Formation energy and minimum direct gap of crystals of space group P4/mmm that contain oxygen

We calculated the formation energy and minimum direct gap of 14 crystals of space group P4/mmm that contain oxygen with PBEsol, running the calculations in Quantum ESPRESSO. The table gathers the results. Note the difference in origin: the mean atomic mass follows from the formula, not from the calculations.

```json
[
  {"crystal": "ScTaPb2O6", "mean atomic mass (u)": 74, "formation energy (eV/atom)": -2.40, "minimum direct gap (eV)": 2.02},
  {"crystal": "TaAlPb2O6", "mean atomic mass (u)": 72, "formation energy (eV/atom)": -2.28, "minimum direct gap (eV)": 1.46},
  {"crystal": "Ba2SrHf3O9", "mean atomic mass (u)": 69, "formation energy (eV/atom)": -3.47, "minimum direct gap (eV)": 3.91},
  {"crystal": "Ba2YTaO6", "mean atomic mass (u)": 64, "formation energy (eV/atom)": -3.22, "minimum direct gap (eV)": 2.51},
  {"crystal": "NaSr2AuO4", "mean atomic mass (u)": 57, "formation energy (eV/atom)": -1.87, "minimum direct gap (eV)": 1.50},
  {"crystal": "Zr2GePbO6", "mean atomic mass (u)": 56, "formation energy (eV/atom)": -2.30, "minimum direct gap (eV)": 1.82},
  {"crystal": "RbLaSn2O6", "mean atomic mass (u)": 56, "formation energy (eV/atom)": -2.16, "minimum direct gap (eV)": 1.75},
  {"crystal": "KZr2BiO6", "mean atomic mass (u)": 53, "formation energy (eV/atom)": -2.59, "minimum direct gap (eV)": 2.59},
  {"crystal": "Ba3ZrTi2O9", "mean atomic mass (u)": 50, "formation energy (eV/atom)": -3.25, "minimum direct gap (eV)": 1.96},
  {"crystal": "CaGe2PbO6", "mean atomic mass (u)": 49, "formation energy (eV/atom)": -1.87, "minimum direct gap (eV)": 0.46},
  {"crystal": "HfTiGe2O6", "mean atomic mass (u)": 47, "formation energy (eV/atom)": -2.12, "minimum direct gap (eV)": 1.64},
  {"crystal": "RbLaGe2O6", "mean atomic mass (u)": 47, "formation energy (eV/atom)": -2.16, "minimum direct gap (eV)": 0.57},
  {"crystal": "RbLaSi2O6", "mean atomic mass (u)": 38, "formation energy (eV/atom)": -2.67, "minimum direct gap (eV)": 2.84},
  {"crystal": "Li2TiWO6", "mean atomic mass (u)": 34, "formation energy (eV/atom)": -2.40, "minimum direct gap (eV)": 0.85}
]
```

There is a tendency here, though not a strict law. A larger minimum direct gap generally goes with a lower formation energy. The trend breaks for RbLaSn2O6 and Li2TiWO6: RbLaSn2O6 has a larger minimum direct gap (1.75 eV, against 0.85 eV for Li2TiWO6), but the formation energy of RbLaSn2O6 is higher, at -2.16 eV/atom against -2.40 eV/atom.

The 3 crystals that contain barium have a mean minimum direct gap of 2.79 eV. For the others the mean is 1.59 eV. Going down a group for one element does not always move the minimum direct gap one way, as RbLaSi2O6 2.84 eV, RbLaGe2O6 0.57 eV, RbLaSn2O6 1.75 eV shows.